**Table of band gaps: crystals that contain oxygen**

Below are calculated values of the band gaps for 10 crystals that contain oxygen. The method throughout was LDA, run in GPAW. The crystal structures had been relaxed beforehand with PBEsol. Mean atomic masses are worked out from the formulae alone and are not part of the computed results.

| crystal | band gap (eV) | mean atomic mass (u) |
|---|---|---|
| AgO (P4_2/mmc) | 0.00 | 62 |
| NbVAg2O6 (Fm-3m) | 0.33 | 46 |
| Mg3Zn5O8 (P3m1) | 1.29 | 33 |
| NbBiO4 (Cmmm) | 1.30 | 61 |
| KNaTa2O6 (Amm2) | 2.11 | 52 |
| LiTaNbAgO6 (R3) | 2.44 | 48 |
| TiZn2SnO6 (R3) | 2.53 | 39 |
| AlGaO3 (Pm) | 2.80 | 29 |
| Sc2O3 (P-3m1) | 3.39 | 28 |
| Li2GeO3 (Cmc2_1) | 3.66 | 22 |

There is a general tendency in the table for a larger band gap to go with a lower mean atomic mass, although it does not hold for every pair. LiTaNbAgO6 goes against this: its band gap is larger than that of Mg3Zn5O8 (2.44 eV against 1.29 eV), yet its mean atomic mass is higher (48 u against 33 u). Of the crystals listed, Li2GeO3 has the largest band gap, at 3.66 eV, whilst AgO has the smallest, at 0.00 eV. Splitting the table, the 3 crystals that contain silver average 0.92 eV in band gap, and the rest average 2.44 eV. With a band gap of 1.29 eV, Mg3Zn5O8 is very near NbBiO4 at 1.30 eV. The mean atomic mass is another matter: 33 u against 61 u.

Measured band gaps are usually larger than those obtained with LDA. It should be kept in mind that calculations of this sort leave open whether all these crystals can be made, and that some are only hypothetical.